### Results for sheets that contain oxygen: minimum direct gap, effective electron mass and mean nearest-neighbour distance

The table below lists minimum direct gap, effective electron mass and mean nearest-neighbour distance for 17 sheets that contain oxygen, all calculated with rev-vdW-DF2 in VASP 6.6.1.

```
crystal	form	minimum direct gap (eV)	electron mass (mₑ)	mean nearest-neighbour distance (Å)
MgPbO2	4 layers	1.9	0.377	2.098
MgSnO2	2 layers	2.0	0.558	2.068
WMoO6	single layer	2.1	0.497	1.787
PbC2O4	single layer	3.0	2.188	1.421
AsPO4	single layer	4.3	1.668	1.594
Tl2O	4 layers	0.8	0.427	2.552
Bi2BrClO2	2 layers	2.8	0.266	2.599
GeO	2 layers	1.6	0.378	2.083
B2O3	4 layers	5.2	0.568	1.374
LiSbO2	2 layers	2.1	0.363	1.993
Hg2MoO4	single layer	2.3	0.495	1.917
PtO2	single layer	2.1	1.429	2.046
CdPb3O4	2 layers	1.6	0.478	2.305
V2Sn3O8	3 layers	2.0	2.538	1.836
MoBr2O2	single layer	1.2	0.653	2.038
Tl4O3	single layer	1.3	0.297	2.375
GeSiO3	2 layers	3.8	1.030	1.827
```

On the whole, a crystal with a larger effective electron mass usually has a smaller mean nearest-neighbour distance. Look at PtO2 and WMoO6 to see that the rule is not strict: PtO2 has a larger effective electron mass (1.429 mₑ against 0.497 mₑ), but a larger mean nearest-neighbour distance (2.046 Å against 1.787 Å).